### The effective electron mass and minimum direct gap of single layers that contain selenium

The following table gives the calculated effective electron mass and minimum direct gap of 7 single layers that contain selenium. The calculations were carried out with PBEsol in SIESTA.

| crystal | electron mass (mₑ) | minimum direct gap (eV) |
|---|---|---|
| MoSe2 | 0.59 | 1.559 |
| Al2TeSe | 0.45 | 2.039 |
| W2SeS3 | 0.42 | 1.851 |
| Sn3Se5S | 0.32 | 1.220 |
| Pt3Se5S | 0.32 | 1.546 |
| In2TeSe | 0.17 | 1.246 |
| Ga2TeSe | 0.15 | 1.376 |

As a rule, though not without exceptions, the crystals with the larger effective electron masses are also those with the larger minimum direct gaps. Comparison of Sn3Se5S with Ga2TeSe shows a departure from this pattern. The effective electron mass of Sn3Se5S is larger (0.32 mₑ compared with 0.15 mₑ), whereas its minimum direct gap is smaller (1.220 eV compared with 1.376 eV). Of the crystals listed, 3 contain tellurium. Their mean effective electron mass is 0.26 mₑ, against 0.41 mₑ for the others. The largest effective electron mass in the table is found for MoSe2 (0.59 mₑ), and the smallest effective electron mass for Ga2TeSe (0.15 mₑ).